In a series of VASP calculations with SCAN, the volume per atom and minimum direct gap were determined for 20 crystals of space group R3m, and the table summarizes the outcome.

```json
[
  {"crystal": "Ca2TeSe", "volume per atom (Å³)": 39.33, "minimum direct gap (eV)": 2.977},
  {"crystal": "ScBN2", "volume per atom (Å³)": 10.02, "minimum direct gap (eV)": 2.962},
  {"crystal": "B5As4P", "volume per atom (Å³)": 13.22, "minimum direct gap (eV)": 2.903},
  {"crystal": "Ga2O3", "volume per atom (Å³)": 10.22, "minimum direct gap (eV)": 2.561},
  {"crystal": "RbLuAsI", "volume per atom (Å³)": 33.74, "minimum direct gap (eV)": 2.480},
  {"crystal": "Al4InP5", "volume per atom (Å³)": 21.37, "minimum direct gap (eV)": 2.470},
  {"crystal": "AlInAsP", "volume per atom (Å³)": 24.10, "minimum direct gap (eV)": 1.656},
  {"crystal": "Si3Ge", "volume per atom (Å³)": 20.63, "minimum direct gap (eV)": 1.474},
  {"crystal": "Ga4InP5", "volume per atom (Å³)": 21.22, "minimum direct gap (eV)": 1.462},
  {"crystal": "Bi3AsSe3", "volume per atom (Å³)": 32.63, "minimum direct gap (eV)": 1.434},
  {"crystal": "GaInO3", "volume per atom (Å³)": 12.08, "minimum direct gap (eV)": 1.272},
  {"crystal": "AlGa2In2P5", "volume per atom (Å³)": 22.35, "minimum direct gap (eV)": 1.254},
  {"crystal": "Be2Cd2Te3Se", "volume per atom (Å³)": 26.84, "minimum direct gap (eV)": 1.218},
  {"crystal": "GaAlAs2", "volume per atom (Å³)": 22.74, "minimum direct gap (eV)": 1.152},
  {"crystal": "ZrHfNi2Sn2", "volume per atom (Å³)": 18.56, "minimum direct gap (eV)": 1.076},
  {"crystal": "Mg2Cd2Te3Se", "volume per atom (Å³)": 32.44, "minimum direct gap (eV)": 1.071},
  {"crystal": "Tl3AsSe3", "volume per atom (Å³)": 29.86, "minimum direct gap (eV)": 0.980},
  {"crystal": "Ge2TeSe", "volume per atom (Å³)": 24.70, "minimum direct gap (eV)": 0.595},
  {"crystal": "GeSe", "volume per atom (Å³)": 22.77, "minimum direct gap (eV)": 0.504},
  {"crystal": "InBPN", "volume per atom (Å³)": 13.82, "minimum direct gap (eV)": 0.301}
]
```

The calculated volume per atom reaches its largest value for Ca2TeSe, namely 39.33 Å³, and its smallest for ScBN2, namely 10.02 Å³. Sorting the crystals by minimum direct gap does not bring their volume per atom into any recognizable order. Splitting the table into the 3 crystals that contain boron and the rest, we obtain mean volume per atom values of 12.35 Å³ and 24.45 Å³, respectively.